## Results for crystals of space group Cc: band gaps

Below are calculated band gaps for 11 crystals of space group Cc. The values come from revTPSS calculations run in VASP. All calculations start from structures previously relaxed with PBEsol. The mean atomic mass is not a result of the calculations. It follows from the formula.

\begin{tabular}{lrr}
\hline
crystal & mean atomic mass (u) & band gap (eV) \\
\hline
Cu2SnS3 & 57 & 0.00 \\
TiAl2WSn2 & 87 & 0.00 \\
TiAlWSn3 & 102 & 0.00 \\
AlIn2Sb3 & 104 & 0.50 \\
AlGa2P3 & 43 & 1.56 \\
AlIn2P3 & 58 & 1.58 \\
In2S3 & 65 & 1.80 \\
Ga2S3 & 47 & 2.11 \\
Al2S3 & 30 & 3.05 \\
LaScBe2O5 & 31 & 4.36 \\
LaYBe2O5 & 36 & 4.60 \\
\hline
\end{tabular}

Across the table, the band gap largely falls as the mean atomic mass rises. AlIn2Sb3 has a higher mean atomic mass than Cu2SnS3, 104 u against 57 u, but a larger band gap, 0.50 eV against 0.00 eV. This runs against the trend. In2S3 and AlGa2P3 also depart from the trend. The mean atomic mass of In2S3 is higher, 65 u compared with 43 u, but its band gap of 1.80 eV is larger than the 1.56 eV of AlGa2P3. In the series Al2S3 3.05 eV, Ga2S3 2.11 eV, In2S3 1.80 eV, one element moves down its group, and the band gap falls at each step. Averaged over the 3 crystals that contain tin, the band gap is 0.00 eV, against 2.44 eV for the rest.